## Computed mean nearest-neighbour distance and effective hole mass across crystals of two elements

This table collects 13 crystals of two elements. Their mean nearest-neighbour distance and effective hole mass were calculated with SIESTA 5.4.2 at the PBEsol+D3 level. Mean atomic masses are taken from the formulas and are not part of the calculated output.

```
crystal     structure  mean atomic mass (u)  mean nearest-neighbour distance (Å)  hole mass (mₑ)
SrO         rock salt                  51.8                                 2.55            0.79
MgS            P6_3mc                  28.2                                 2.45            0.76
Li3Sb           Fm-3m                  35.6                                 2.78            0.27
Lu2S3            R-3c                  89.2                                 2.60            0.45
KH          rock salt                  20.1                                 2.78            1.05
AlAs         wurtzite                  51.0                                 2.46            0.30
AlN         NiAs type                  20.5                                 2.04            0.68
NaCl        rock salt                  29.2                                 2.79            1.24
ZnS       zinc blende                  48.7                                 2.32            0.36
CuI       zinc blende                  95.2                                 2.55            0.41
Li2Te    antifluorite                  47.2                                 2.77            0.45
MgSe      zinc blende                  51.6                                 2.56            0.51
CO2              C2/c                  14.7                                 1.38            1.96
```

Among the crystals in the table, NaCl has the largest mean nearest-neighbour distance at 2.79 Å, and CO2 has the smallest at 1.38 Å. In this table, mean nearest-neighbour distance and mean atomic mass do not appear to be related in any clear way. Lu2S3 and MgSe have nearly the same mean nearest-neighbour distance (2.60 Å and 2.56 Å), but their mean atomic masses clearly differ: 89.2 u against 51.6 u.